### Worked example: the mean nearest-neighbour distance and density of crystals that contain zirconium

For 9 crystals that contain zirconium, the mean nearest-neighbour distance and density were computed with rev-vdW-DF2. The program used was VASP 6.6.1. The table summarises the results. The mean atomic mass given in the table is not a result of the calculations. It follows directly from the chemical formula.

```
crystal,structure,mean nearest-neighbour distance (Å),mean atomic mass (u),density (g/cm³)
ZrCoH3,Cmcm,1.743,31,6.528
ZrMnBr2O2,Pmm2,2.270,56,4.543
ZrVSe2S2,P-3m1,2.534,61,4.763
ZrSeS,R3m,2.627,67,4.710
ZrSnSe2S2,P3m1,2.637,72,4.934
ZrSnSe3S,P3m1,2.673,80,5.272
ZrHf2Pb3O9,P4mm,2.150,81,9.346
ZrMoTe2S2,P-6m2,2.700,84,6.282
ZrTiTe4,P-3m1,2.837,108,6.419
```

In most cases, a crystal whose mean nearest-neighbour distance is larger also has a mean atomic mass that is higher. The trend does not hold for ZrSeS and ZrHf2Pb3O9. Although the mean nearest-neighbour distance of ZrSeS is larger (2.627 Å compared with 2.150 Å), its mean atomic mass of 67 u is lower than the 81 u of ZrHf2Pb3O9. Of the crystals in the table, ZrTiTe4 has the largest mean nearest-neighbour distance, 2.837 Å, and ZrCoH3 has the smallest, 1.743 Å.